# Computed mean nearest-neighbour distance, density of states near the Fermi level and maximum zone-centre phonon frequency without LO shift, crystals of space group R-3m

For 13 crystals of space group R-3m, the mean nearest-neighbour distance, density of states near the Fermi level and maximum zone-centre phonon frequency without LO shift below were calculated with PBEsol in the unnamed code.

```
crystal    mean nearest-neighbour distance (Å)  DOS within 0.2 eV of the Fermi level (states/eV per atom)  max. phonon at Γ, no LO shift (cm⁻¹)
InHg                                     3.016                                                        0.4                                 129.6
InCuTe2                                  2.817                                                        0.6                                 133.6
Zr3Mo2                                   2.738                                                        1.0                                 209.8
TiCu                                     2.659                                                        1.1                                 250.9
Ni3Sn2Te2                                2.567                                                        0.7                                 288.3
Nb2Fe3Mo                                 2.523                                                        1.3                                 317.1
Ti3Co4Pt                                 2.397                                                        0.7                                 324.7
Zr3NbC2N2                                2.265                                                        0.3                                 643.5
HfNbC2                                   2.250                                                        0.3                                 697.9
Hf2Nb3N5                                 2.209                                                        0.4                                 562.6
ZrW3C4                                   2.185                                                        0.4                                 680.4
MoGeO2                                   2.102                                                        0.3                                 599.0
Si3C2                                    1.942                                                        0.2                                1018.3
```

The largest mean nearest-neighbour distance belongs to InHg, at 3.016 Å, and the smallest mean nearest-neighbour distance to Si3C2, at 1.942 Å. Crystals with a higher maximum zone-centre phonon frequency without LO shift mostly have a smaller mean nearest-neighbour distance. HfNbC2 breaks this tendency: its maximum zone-centre phonon frequency without LO shift is higher than that of MoGeO2 (697.9 cm⁻¹ against 599.0 cm⁻¹), yet its mean nearest-neighbour distance is larger (2.250 Å against 2.102 Å). Compare Zr3NbC2N2 with Hf2Nb3N5 as well. The maximum zone-centre phonon frequency without LO shift of Zr3NbC2N2 is higher (643.5 cm⁻¹ versus 562.6 cm⁻¹), while its mean nearest-neighbour distance is larger (2.265 Å versus 2.209 Å), which is another exception.